### Calculated values of band gap and net spin moment per atom for crystals of space group R3

We calculate the band gap and net spin moment per atom of 6 crystals of space group R3 with LDA in GPAW 26.7.0, and the table below gives the results.

\begin{tabular}{lrr}
\hline
crystal & band gap (eV) & net moment per atom (μB) \\
\hline
LaScTiAlO6 & 0.00 & 0.1 \\
HfTiMn2O6 & 0.62 & 0.0 \\
Cu2GeSnO6 & 0.00 & 0.2 \\
Cr2SiGeTe6 & 0.00 & 0.6 \\
ZrTiMn2O6 & 0.95 & 0.0 \\
TiMn2SnO6 & 0.32 & 0.0 \\
\hline
\end{tabular}

Crystals with a larger net spin moment per atom mostly have a smaller band gap. The 3 crystals that contain manganese have a mean band gap of 0.63 eV, the others one of 0.00 eV.